Below are the elastic constant C33, longitudinal speed of sound and band gap of 7 crystals that contain phosphorus, obtained from GFN1-xTB calculations in tblite.

| crystal | structure | C33 (GPa) | longitudinal speed of sound (km/s) | band gap (eV) |
|---|---|---|---|---|
| B6PN5 | R3 | 797 | 14.296 | 6.2 |
| B2PN | I-42d | 443 | 12.736 | 2.9 |
| BP | wurtzite | 417 | 10.924 | 2.6 |
| B4P3N | P6_3mc | 517 | 11.729 | 2.3 |
| B4AsP3 | I-42m | 296 | 9.689 | 1.8 |
| BP | R-3m | 408 | 10.732 | 1.3 |
| B3P2N | P3m1 | 542 | 11.595 | 0.4 |

- Crystals with a higher longitudinal speed of sound tend to have a larger band gap as well.
- Compared with B4AsP3, B3P2N has a higher longitudinal speed of sound (11.595 km/s against 9.689 km/s) but a smaller band gap (0.4 eV against 1.8 eV), contrary to the trend.
- B6PN5 has the largest band gap in the table, at 6.2 eV, and B3P2N the smallest, at 0.4 eV.